# Transverse speed of sound, formation energy, shear modulus and maximum zone-centre phonon frequency without LO shift for a set of crystals that contain aluminium

The table lists transverse speed of sound, formation energy, shear modulus and maximum zone-centre phonon frequency without LO shift for 19 crystals that contain aluminium, calculated with MACE-MPA-0 in MACE 0.3.16.

| crystal | structure | transverse speed of sound (km/s) | formation energy (eV/atom) | shear modulus (GPa) | max. phonon at Γ, no LO shift (cm⁻¹) |
|---|---|---|---|---|---|
| Al2Mo | P6/mmm | 3.17 | -0.1373 | 55.66 | 375.81 |
| AlGaBP3 | Imm2 | 3.66 | -0.2708 | 42.49 | 487.75 |
| Al3BSb2As2 | Pmm2 | 2.49 | -0.0528 | 26.40 | 418.19 |
| Al5GaP3N3 | Cm | 3.73 | -0.7049 | 43.34 | 603.56 |
| MgAlGa3CdO8 | R3m | 3.50 | -2.2255 | 65.67 | 719.50 |
| ScAlGaN3 | P3m1 | 4.70 | -1.0418 | 113.21 | 667.64 |
| ZrAlNi2 | P6_3/mmc | 3.25 | -0.6383 | 70.18 | 330.55 |
| TaNbAl2O8 | Immm | 4.24 | -2.9588 | 106.17 | 793.24 |
| Al2B3Sb5 | C2 | 2.44 | 0.2522 | 30.65 | 431.54 |
| AlFeMo | I4mm | 3.23 | -0.1929 | 78.35 | 279.16 |
| TaAlN2 | P3m1 | 2.90 | -0.9758 | 69.96 | 658.67 |
| ScAlO3 | cubic perovskite | 5.48 | -3.0043 | 124.76 | 844.56 |
| MnAl2B6 | R-3m | 4.85 | -0.1064 | 92.67 | 775.35 |
| NbAlO4 | Pmma | 2.62 | -2.7893 | 25.73 | 731.24 |
| Al5Ag | P2/m | 2.33 | 0.0038 | 21.89 | 256.74 |
| TiAlN2 | P3m1 | 4.30 | -1.3962 | 70.16 | 707.72 |
| Al5As4P | Imm2 | 3.31 | -0.5131 | 37.25 | 401.67 |
| Al5NiCu4 | Cm | 3.51 | -0.3088 | 66.61 | 378.47 |
| AlInP2 | P-4m2 | 3.32 | -0.4230 | 39.61 | 391.63 |

Where the shear modulus is higher, the transverse speed of sound is usually higher too. The tendency does not hold for AlFeMo compared with Al5GaP3N3. With shear modulus values of 78.35 GPa and 43.34 GPa, their transverse speeds of sound are 3.23 km/s and 3.73 km/s, so the transverse speed of sound of AlFeMo is lower.

The comparison of ZrAlNi2 with AlGaBP3 runs against the tendency too: shear modulus is 70.18 GPa for ZrAlNi2 and 42.49 GPa for AlGaBP3, so ZrAlNi2 has the higher shear modulus, but transverse speed of sound is 3.25 km/s for ZrAlNi2 and 3.66 km/s for AlGaBP3, which makes it lower for ZrAlNi2. Of the crystals listed, 4 contain phosphorus. Their mean shear modulus is 40.67 GPa, against 67.87 GPa for the others.